## Calculated elastic constant C13 and elastic constant C11 of crystals that contain iodine

Table 1 lists the elastic constant C13 and elastic constant C11 of 11 crystals that contain iodine, calculated at the PET-MAD-S 1.6 level with UPET 0.3.1.

```
crystal	structure	C13 (GPa)	C11 (GPa)
Co2IN	P-4m2	54	123.85
Cu2ICl	P3m1	35	68.91
Zn2AsI	R-3m	22	93.45
Na3ICl2	P-3m1	17	41.48
NaCaLaI6	P312	14	29.19
Na4PI2N	P3m1	11	21.47
CsGeI2Cl	P4/mmm	11	46.12
Cs2GeSnI6	P4/mmm	6	38.08
K2Na3I5	I4/mmm	6	25.41
V2Se8I	I422	6	27.39
Na2IN	P-6m2	5	5.34
```

Among the crystals listed, the highest elastic constant C13 is found for Co2IN, at 54 GPa, while Na2IN has the lowest, at 5 GPa. There is a clear tendency for the elastic constant C13 to be higher in crystals whose elastic constant C11 is higher. For Cs2GeSnI6 and Na4PI2N, the trend does not hold: the elastic constant C11 is 38.08 GPa for Cs2GeSnI6 and 21.47 GPa for Na4PI2N, whereas the elastic constant C13 is 6 GPa and 11 GPa, respectively, so the elastic constant C13 of Cs2GeSnI6 is lower.